# The mean nearest-neighbour distance, band gap and effective electron mass of crystals of four elements

The table below lists the mean nearest-neighbour distance, band gap and effective electron mass of 8 crystals of four elements, all of which I calculated with PBEsol in GPAW.

<table>
<tr><th>crystal</th><th>structure</th><th>mean nearest-neighbour distance (Å)</th><th>band gap (eV)</th><th>electron mass (mₑ)</th></tr>
<tr><td>LiAuH2S2</td><td>Pm</td><td>1.716</td><td>0.7</td><td>0.23</td></tr>
<tr><td>Ca2TiSnO6</td><td>Amm2</td><td>1.997</td><td>2.7</td><td>1.38</td></tr>
<tr><td>Lu2MgTiO6</td><td>P4/mmm</td><td>2.016</td><td>2.1</td><td>0.55</td></tr>
<tr><td>TiSnS2O2</td><td>Cmmm</td><td>2.186</td><td>0.3</td><td>0.40</td></tr>
<tr><td>HfGeSO2</td><td>P4/mmm</td><td>2.285</td><td>0.5</td><td>0.17</td></tr>
<tr><td>Al2InBiP2</td><td>Cm</td><td>2.454</td><td>0.5</td><td>0.07</td></tr>
<tr><td>Mg6TeSeS4</td><td>P3m1</td><td>2.481</td><td>1.1</td><td>0.23</td></tr>
<tr><td>Ti2Pt2SiGe</td><td>R3m</td><td>2.527</td><td>0.9</td><td>0.54</td></tr>
</table>

Crystals with a larger band gap mostly have a larger effective electron mass as well, though this is a tendency and not a strict rule. I noticed at least one case that does not fit. With 0.7 eV, the band gap of LiAuH2S2 is larger than the 0.3 eV of TiSnS2O2, but the effective electron mass of LiAuH2S2 is smaller, at 0.23 mₑ against 0.40 mₑ.